This brief collects calculated values of mean nearest-neighbour distance and formation energy for 8 crystals that contain zirconium. All calculations were done with PBEsol in VASP 6.6.1.

```
crystal             mean nearest-neighbour distance (Å)  formation energy (eV/atom)
ZrTa3Si4 (Pm)                                     2.515                      -0.598
Zr2HfTi4TaSi8 (Cm)                                2.506                      -0.848
Zr4Co7Ge6 (Im-3m)                                 2.490                      -0.692
ZrN (WC type)                                     2.304                      -1.570
Sr3ZrNb2O9 (P-3m1)                                2.182                      -3.094
ZrTi7N8 (P2/m)                                    2.102                      -1.930
ZrNb2MoO8 (Pmm2)                                  2.081                      -2.517
ZrCu2WO6 (R-3)                                    1.961                      -1.973
```

- At 2.515 Å, the mean nearest-neighbour distance of ZrTa3Si4 is the largest in the set. At the other end is ZrCu2WO6, with 1.961 Å.
- As a rule, the formation energy is higher where the mean nearest-neighbour distance is larger, though the trend is not strict.
- For Sr3ZrNb2O9 and ZrCu2WO6, the relation is reversed. The mean nearest-neighbour distance of Sr3ZrNb2O9 is larger (2.182 Å against 1.961 Å), but its formation energy is lower (-3.094 eV/atom against -1.973 eV/atom).